# Summary: change in volume per atom and distance to the site's neighbours of point defects in crystals that contain germanium

I calculated the change in volume per atom and distance to the site's neighbours of 11 point defects in crystals that contain germanium with MACE-MPA-0, using MACE, and the values are collected below.

| crystal | crystal structure | defect | change in volume (%) | mean distance to neighbours (Å) |
|---|---|---|---|---|
| Ge3N4 | I-43d | 6.25% O | 0.91 | 1.971 |
| Ge3Sn3N8 | Pm | 6.25% C | 0.54 | 2.018 |
| Si3GeO8 | Cmmm | Bi-doped, cell of 48 atoms | 4.79 | 2.081 |
| SiGe5N8 | R-3m | S-doped, cell of 28 atoms | 5.79 | 2.257 |
| Ge2TeS | Pm | Al-doped, +0.8% biaxial strain in the (001) plane, cell of 32 atoms | -0.61 | 2.315 |
| SiGe7 | P3m1 | 3.57% Ga | -0.02 | 2.455 |
| Ge7Pb | P3m1 | Al-doped, cell of 32 atoms | 0.27 | 2.507 |
| Si2GeSn | Pmma | 25% As | -2.25 | 2.615 |
| W3MoSi4Ge4 | I4mm | 5% In | 0.94 | 2.761 |
| Hf5Ge3 | P6_3/mcm | 8.33% Al | 0.42 | 2.922 |
| Sc5Ta5Ge6 | Pm | 8.33% Bi | 1.87 | 2.987 |

Knowing the distance to the site's neighbours of a crystal here says little about its change in volume per atom. The largest change in volume per atom I found is that of S-doped SiGe5N8 (5.79 %). The smallest change in volume per atom is that of Si2GeSn with 25% As (-2.25 %).